Table of layer spacing and mean nearest-neighbour distance for sheets that contain selenium

The table below lists layer spacing and mean nearest-neighbour distance for 15 sheets that contain selenium, all calculated with PBE+D3(BJ) in GPAW.

```
crystal,form,layer spacing (Å),mean nearest-neighbour distance (Å)
SnSb2Te2Se2,"turned 180°, Te over Sn",13.537,2.92
InSbTeSe2,"parallel, Te over a deeper Se",9.507,2.84
Sb2Se3,3 layers,9.388,2.83
InSe,"parallel, Se over Se",9.104,2.66
In2TeSe,2 layers,8.573,2.72
Ga2TeSe,"turned 180°, Se over a hollow",8.042,2.52
NbSe2,"turned 180°, Se over Se",6.745,2.59
WTeSe,"turned 180°, Te over W",6.633,2.60
ReSeS,3 layers,6.349,2.44
Zr2Hf2Te3Se5,2 layers,6.347,2.72
NbWSeS3,2 layers,6.205,2.44
W3SeS5,2 layers,6.156,2.42
HfSn3Se8,2 layers,6.075,2.71
SnSeS,"turned 180°, Se over Se",5.902,2.64
GeAsSe,3 layers,5.810,2.41
```

The layer spacing and the mean nearest-neighbour distance mostly rise together in this table. Ga2TeSe runs against this tendency: its layer spacing of 8.042 Å is larger than that of HfSn3Se8 (6.075 Å), yet its mean nearest-neighbour distance, 2.52 Å, is smaller than the 2.71 Å of HfSn3Se8. A further exception is ReSeS: its layer spacing of 6.349 Å is larger than the 5.902 Å of SnSeS, yet its mean nearest-neighbour distance of 2.44 Å is smaller than that of SnSeS (2.64 Å). A mean layer spacing of 10.811 Å holds for the 3 crystals that contain antimony. For the remaining crystals it is 6.828 Å. Of the crystals listed, SnSb2Te2Se2 has the largest layer spacing, 13.537 Å, and GeAsSe the smallest, 5.810 Å.